### Calculated values: maximum atomic spin moment, change in volume per atom and distance to the site's neighbours of point defects in crystals that contain copper

Calculations with r2SCAN+rVV10, performed in the unnamed plane-wave code, provide the maximum atomic spin moment, change in volume per atom and distance to the site's neighbours of the 8 point defects in crystals that contain copper shown below.

```
crystal	crystal structure	defect	max. spin moment of an atom (μB)	change in volume (%)	mean distance to neighbours (Å)
Cu2SiS3	Cc	V-doped, cell of 36 atoms	1.282	0.7	2.26
CuInS2	I-42d	Ru-doped, cell of 40 atoms	1.872	0.8	2.38
InCuSe2	I-42d	25% Ni	0.889	-0.2	2.37
GaCuSe2	I-42d	Ru-doped, cell of 40 atoms	1.945	0.8	2.48
CuHClF	R3m	Pb-doped, −1% biaxial strain in the (0001) plane, cell of 32 atoms	0.157	2.4	2.60
AlCuO2	P6_3/mmc	Fe-doped, cell of 32 atoms	2.789	0.2	1.87
Cu2AgPS4	I-42m	Mn-doped, cell of 32 atoms	3.721	1.1	2.33
Cu	fcc	6.25% V	2.060	2.3	2.56
```

Crystals with a larger distance to the site's neighbours generally have a larger change in volume per atom as well. The tendency does not hold for InCuSe2 with 25% Ni and V-doped Cu2SiS3: InCuSe2 with 25% Ni has the larger distance to the site's neighbours of the two, 2.37 Å against 2.26 Å, but its change in volume per atom, −0.2 %, is smaller than that of V-doped Cu2SiS3, 0.7 %. Values of the distance to the site's neighbours extend from 2.60 Å in the case of Pb-doped CuHClF to 1.87 Å in the case of Fe-doped AlCuO2.